## Table of surface energy, work function and maximum atomic spin moment for films with (001) faces

For each of the 9 films with (001) faces below, the surface energy, work function and maximum atomic spin moment were calculated with r2SCAN, using the unnamed plane-wave code.

```
crystal        crystal structure    film  surface energy (J/m²)  work function (eV)  max. spin moment of an atom (μB)
Sr2FeO3(001)                Immm  12.4 Å                  0.724                 1.4                              3.46
Sr2VO4(001)               I4/mmm   6.3 Å                  0.735                 2.0                              0.77
Sr2CrO4(001)              I4/mmm   6.3 Å                  0.705                 2.9                              1.64
Ti2CrN3(001)                Immm   8.8 Å                  2.810                 3.2                              2.18
Al3Fe4(001)               I4/mmm   9.8 Å                  1.190                 3.8                              2.61
Co3Ni2Pt(001)           I4_1/amd   5.3 Å                  2.548                 4.5                              2.18
FeNi(001)                   Pmma   8.6 Å                  2.103                 4.6                              3.15
FeCo4Ni4(001)             I4/mmm   6.9 Å                  2.555                 4.6                              3.27
Ni(001)                      fcc   5.3 Å                  2.596                 5.0                              0.86
```

Within this set, the surface energy and the maximum atomic spin moment vary largely independently of each other. The largest maximum atomic spin moment here belongs to Sr2FeO3(001) (3.46 μB), and the smallest to Sr2VO4(001) (0.77 μB).